# Table of densities of states near the Fermi level for crystals of space group Immm

For 8 crystals of space group Immm, the densities of states near the Fermi level were calculated with WC using FLEUR MaX-R8.1. The results are collected in the following table. The underlying structures are those obtained from an earlier relaxation with r2SCAN. The mean atomic mass is obtained from the formula of each compound and is therefore not an outcome of the calculations.

| crystal | DOS within 0.2 eV of the Fermi level (states/eV per atom) | mean atomic mass (u) |
|---|---|---|
| Rh2Ir | 1.12 | 133 |
| Hf3GaN2 | 0.29 | 106 |
| PdRh2 | 1.78 | 104 |
| Ag2Mo | 0.98 | 104 |
| Hf3AlN2 | 0.29 | 98 |
| Hf3BN2 | 0.23 | 96 |
| NiRh2 | 1.71 | 88 |
| VNi2 | 0.86 | 56 |

For the crystals considered here, the mean atomic mass and the density of states near the Fermi level vary largely independently of each other. Although the mean atomic mass of Hf3GaN2 (106 u) is close to that of PdRh2 (104 u), the two differ clearly in density of states near the Fermi level, with 0.29 states/eV per atom against 1.78 states/eV per atom.